### Table of minimum direct gaps for crystals of two elements

Calculations with r2SCAN+D3(BJ) in VASP 6.6.1 give the minimum direct gaps of the 10 crystals of two elements shown in the table. All structures are those obtained by prior relaxation with PBEsol. Mean atomic mass is fixed by the formula and needs no calculation.

\begin{tabular}{lrrr}
\hline
crystal & structure & minimum direct gap (eV) & mean atomic mass (u) \\
\hline
CO2 & C2 & 8.38 & 14.67 \\
Al2O3 & R-3c & 7.04 & 20.39 \\
SiO2 & C2 & 6.40 & 20.03 \\
SiO2 & P6\_422 & 6.30 & 20.03 \\
Si3N4 & P31c & 5.37 & 20.04 \\
CaH2 & Pnma & 4.26 & 14.03 \\
SnS2 & I-42d & 2.26 & 60.94 \\
CuI & zinc blende & 1.75 & 95.22 \\
CdTe & P6\_3mc & 1.32 & 120.00 \\
Ag2O & Pn-3m & 0.29 & 77.25 \\
\hline
\end{tabular}

In most cases the minimum direct gap is smaller where the mean atomic mass is higher. Al2O3 departs from this: its mean atomic mass is higher than that of CaH2 (20.39 u against 14.03 u), yet its minimum direct gap is larger (7.04 eV against 4.26 eV). Ag2O has the smallest minimum direct gap (0.29 eV), and CO2 the largest (8.38 eV). The mean minimum direct gap is 5.68 eV for the 5 crystals that contain oxygen and 2.99 eV for the remainder.